The table lists the longitudinal speed of sound, elastic constant C12, effective hole mass and band gap of 7 crystals of four elements, calculated with LDA in GPAW.

| crystal | longitudinal speed of sound (km/s) | C12 (GPa) | hole mass (mₑ) | band gap (eV) |
|---|---|---|---|---|
| La2YAlO6 (R-3) | 5.980 | 135.96 | 1.412 | 4.3 |
| Y2Ni2SiTe (R3m) | 5.171 | 66.42 | 0.361 | 0.4 |
| Li2ZnSnS4 (I-42m) | 4.745 | 51.57 | 0.533 | 1.7 |
| ZnGaInSe4 (I-4) | 3.711 | 41.58 | 0.221 | 1.1 |
| AlInCdSe4 (I-4) | 3.516 | 31.26 | 0.289 | 1.3 |
| CsRbMgSe2 (P-4m2) | 3.237 | 25.83 | 2.115 | 1.3 |
| Cs2NaBiF6 (Fm-3m) | 3.616 | 25.55 | 5.167 | 4.8 |

In general, the elastic constant C12 rises with the longitudinal speed of sound, although not in every case. The tendency does not hold between Cs2NaBiF6 and AlInCdSe4: the longitudinal speed of sound is 3.616 km/s for Cs2NaBiF6 and 3.516 km/s for AlInCdSe4, but the elastic constant C12 is 25.55 GPa for Cs2NaBiF6 and 31.26 GPa for AlInCdSe4, so Cs2NaBiF6 has the lower elastic constant C12. The longitudinal speed of sound ranges from 3.237 km/s for CsRbMgSe2 to 5.980 km/s for La2YAlO6. Whether each of these crystals can actually be made lies outside what such calculations show, and some exist only on paper.